# Crystals that contain lithium compared by minimum direct gaps

For 6 crystals that contain lithium, the minimum direct gaps below were calculated with G0W0@PBE in VASP 6.6.1. Geometries were relaxed with PBE in a preceding step. Mean atomic mass comes from the formula, not from the calculations.

```
crystal	structure	minimum direct gap (eV)	mean atomic mass (u)
Li3Bi	P6_3/mmc	1.394	57
LiIO3	P6_3	5.582	36
Li3Sb	P6_3/mmc	2.523	36
Li3As	P6_3/mmc	2.537	24
Li3P	P6_3/mmc	2.973	13
Li2O	antifluorite	7.611	10
```

The minimum direct gap ranges from 1.394 eV for Li3Bi to 7.611 eV for Li2O. The mean atomic mass tends to be lower where the minimum direct gap is larger. One exception: LiIO3 has a larger minimum direct gap than Li3As (5.582 eV against 2.537 eV), while its mean atomic mass is higher (36 u against 24 u).